Below are 13 elemental crystals. For each, the density of states near the Fermi level and Fermi velocity are given. The values come from r2SCAN calculations in VASP. The geometries come from an earlier relaxation with PBE.

| crystal | structure | DOS within 0.2 eV of the Fermi level (states/eV per atom) | mean Fermi velocity (×10⁵ m/s) |
|---|---|---|---|
| Au | bcc | 0.279 | 14.406 |
| Co | P6_3/mmc | 0.701 | 3.944 |
| Bi | Pm-3m | 0.545 | 17.398 |
| Fe | fcc | 0.782 | 4.281 |
| Ti | hcp | 0.900 | 3.164 |
| Ir | fcc | 0.910 | 7.916 |
| Co | fcc | 0.650 | 5.385 |
| Fe | bcc | 0.722 | 4.464 |
| Ag | I4/mmm | 0.267 | 14.649 |
| Ta | fcc | 1.108 | 5.802 |
| Hf | hcp | 0.664 | 4.612 |
| Ag | Cmcm | 0.237 | 13.550 |
| Lu | hcp | 1.679 | 2.986 |

The Fermi velocity is highest for Bi, 17.398 ×10⁵ m/s, and lowest for Lu, 2.986 ×10⁵ m/s. As a rule, the Fermi velocity is lower where the density of states near the Fermi level is higher. The rule is not strict. Not every pair fits. For Ta the density of states near the Fermi level is 1.108 states/eV per atom and the Fermi velocity is 5.802 ×10⁵ m/s. For Co (P6_3/mmc) they are 0.701 states/eV per atom and 3.944 ×10⁵ m/s. The Fermi velocity of Ta is higher, although its density of states near the Fermi level is higher.